The table lists effective hole mass and density for 14 crystals of three elements, calculated with PW91 in GPAW.

```
crystal                     hole mass (mₑ)  density (g/cm³)
GaInP2 (R3m)                          0.13              4.3
CsPbBr3 (cubic perovskite)            0.17              4.5
AlIn2N3 (I-4m2)                       0.18              5.9
Al3SbAs2 (I-4m2)                      0.20              3.8
ZrSiC2 (P6_3mc)                       0.24              4.4
Al3As2P (I-4m2)                       0.27              3.2
ScInN2 (R-3m)                         0.42              6.4
GaAlN2 (R3m)                          0.48              4.5
Mg6As3P (R-3m)                        0.49              2.9
ZrSiC2 (P3m1)                         0.85              4.4
YGaO3 (R-3c)                          1.08              6.0
CsLi3S2 (P-3m1)                       2.70              1.8
CaPdBr6 (R-3)                         2.95              4.4
SrPbF4 (R-3m)                         5.13              6.0
```

The effective hole mass is largest for SrPbF4, at 5.13 mₑ, and smallest for GaInP2, at 0.13 mₑ. In this table, effective hole mass and density show no clear relation.